### Crystals that contain molybdenum: calculated volume per atom, density and minimum optical phonon frequency

I ran MACE-MPA-0 calculations in MACE for 12 crystals that contain molybdenum, and the table below gives the volume per atom, density and minimum optical phonon frequency that came out of them.

```
crystal             volume per atom (Å³)  density (g/cm³)  min. optical phonon at Γ (cm⁻¹)
V2WMo2C5 (R-3m)                     9.92              9.0                           -95.24
MoN (P6_3/mmc)                      9.94              9.2                           105.31
HfW2Mo3C6 (P3m1)                   10.68             11.7                            51.46
HfTi2MoO8 (Imm2)                   11.64              5.9                           -84.41
Cr6CoMo (P-6m2)                    12.25              7.9                           -66.04
TiIn2MoO6 (P4/mmm)                 12.98              6.0                          -203.54
MoTe3O12 (P4/m)                    13.39              5.2                          -140.94
ZrMoN (P3m1)                       13.85              8.0                            77.88
WMoO6 (P4mm)                       14.58              5.4                          -108.80
WMoO6 (Pmma)                       14.58              5.3                          -225.48
TaMo7 (C2/m)                       16.00             11.1                           146.34
Nb3Mo (Cmcm)                       17.49              8.9                           156.00
```

Nb3Mo comes out with the highest minimum optical phonon frequency in the table (156.00 cm⁻¹), and WMoO6 (Pmma) with the lowest minimum optical phonon frequency (-225.48 cm⁻¹). The minimum optical phonon frequency follows the density fairly well, in the sense that crystals whose density is higher mostly have a higher minimum optical phonon frequency too. An example that does not follow the pattern is HfW2Mo3C6, whose density of 11.7 g/cm³ exceeds the 8.9 g/cm³ of Nb3Mo, while the minimum optical phonon frequency of HfW2Mo3C6 (51.46 cm⁻¹) is lower than that of Nb3Mo (156.00 cm⁻¹). Averaged over the 5 crystals that contain oxygen, the minimum optical phonon frequency is -152.63 cm⁻¹, compared with 53.67 cm⁻¹ for the rest. Although the density of V2WMo2C5 (9.0 g/cm³) is close to that of Nb3Mo (8.9 g/cm³), the two crystals are quite far apart in minimum optical phonon frequency, with -95.24 cm⁻¹ against 156.00 cm⁻¹. In the phonon table, any negative frequency should be read as an imaginary one. Where one appears, the structure is not stable in this form.